# Crystals of space group R3m: shear modulus and heat capacity at 300 K

The shear modulus and heat capacity at 300 K in this table came from PBEsol calculations run in VASP, one for each of the 13 crystals of space group R3m.

| crystal | shear modulus (GPa) | isobaric heat capacity at 300 K (J/(K·mol of atoms)) |
|---|---|---|
| InAlN2 | 75 | 17.8 |
| GaInN2 | 70 | 18.9 |
| GaBAs2 | 64 | 21.2 |
| AlBSbN | 57 | 18.5 |
| InBSbN | 47 | 19.7 |
| Al4AsP3 | 44 | 21.1 |
| Al2CuAg | 42 | 24.4 |
| GaInP2 | 40 | 22.4 |
| ZnBeTeSe | 34 | 22.2 |
| InBAs2 | 33 | 22.2 |
| Zn2TeS | 27 | 23.6 |
| MgZnSe2 | 20 | 23.4 |
| MgSe | 15 | 23.1 |

Of all the crystals, Al2CuAg had the highest heat capacity at 300 K, 24.4 J/(K·mol of atoms), and InAlN2 had the lowest heat capacity at 300 K, 17.8 J/(K·mol of atoms). Crystals whose heat capacity at 300 K was higher usually had a shear modulus that was lower, with some exceptions. An exception we marked was Al2CuAg. Its heat capacity at 300 K of 24.4 J/(K·mol of atoms) was higher than the 22.2 J/(K·mol of atoms) of InBAs2, but its shear modulus of 42 GPa came out higher than the 33 GPa of InBAs2. We grouped together the 4 crystals that contain nitrogen. Their heat capacity at 300 K averaged 18.7 J/(K·mol of atoms), while the other crystals averaged 22.6 J/(K·mol of atoms).